# Effective electron mass, volume per atom and band gap of crystals that contain sulfur

19 crystals that contain sulfur listed. Their effective electron mass, volume per atom and band gap were calculated with PBEsol, run in VASP. Mean atomic mass here is a formula value, not an output of the runs. Expect the PBEsol band gaps to be smaller than measured ones, as they usually are.

| crystal | structure | mean atomic mass (u) | electron mass (mₑ) | volume per atom (Å³) | band gap (eV) |
|---|---|---|---|---|---|
| Li2TaVS6 | R3 | 43.81 | 0.5 | 17.6 | 0.4 |
| ZrCdAu6Se4S2 | P1 | 126.10 | 0.2 | 23.5 | 0.4 |
| KYHf2S6 | Amm2 | 67.73 | 0.5 | 24.1 | 0.6 |
| CdAg2SiSe2S2 | C2 | 72.29 | 0.1 | 23.1 | 0.6 |
| Al2Cu2S3O | Pm | 36.65 | 0.3 | 14.9 | 0.7 |
| KCdCuS2 | I-4m2 | 55.83 | 0.2 | 21.5 | 0.9 |
| Ba2SrSc2S6 | I4mm | 58.60 | 0.9 | 26.4 | 1.0 |
| In2CdS4 | spinel | 67.18 | 0.1 | 22.8 | 1.2 |
| B2CS | I-42d | 16.42 | 0.4 | 8.7 | 1.2 |
| Mg2ZnCdS4 | R-3m | 44.33 | 0.3 | 17.6 | 1.2 |
| Cu5PS4Cl2 | Amm2 | 45.65 | 0.2 | 16.6 | 1.2 |
| Mg5HgTe2Se3S | Cm | 70.52 | 0.2 | 28.1 | 1.3 |
| Mg6Te2SeS3 | P3m1 | 48.02 | 0.2 | 26.4 | 1.4 |
| Sc2CuAgS4 | I-42m | 48.70 | 1.3 | 21.6 | 1.4 |
| Zn6Se5S | P31m | 68.27 | 0.1 | 21.9 | 1.4 |
| NaAgB2S4 | I422 | 35.09 | 0.3 | 15.6 | 1.4 |
| MgIn2Se2S2 | C2 | 68.00 | 0.2 | 26.3 | 1.5 |
| MgZn4CdS6 | C2 | 49.22 | 0.2 | 20.6 | 2.0 |
| ZnBeS2 | P-4m2 | 34.63 | 0.4 | 16.6 | 2.9 |

Largest value of volume per atom is for Mg5HgTe2Se3S (28.1 Å³). Smallest is for B2CS (8.7 Å³). Most crystals here follow one pattern. The larger the volume per atom, the higher the mean atomic mass. A few break it. One case that does not fit: Mg6Te2SeS3 against Zn6Se5S. The volume per atom of Mg6Te2SeS3 is larger (26.4 Å³ against 21.9 Å³). Its mean atomic mass is lower (48.02 u against 68.27 u). ZrCdAu6Se4S2 and CdAg2SiSe2S2 have nearly the same volume per atom (23.5 Å³ and 23.1 Å³). Their mean atomic masses differ clearly: 126.10 u and 72.29 u. Mean volume per atom for the 6 crystals that contain selenium: 24.9 Å³. For the rest: 18.8 Å³.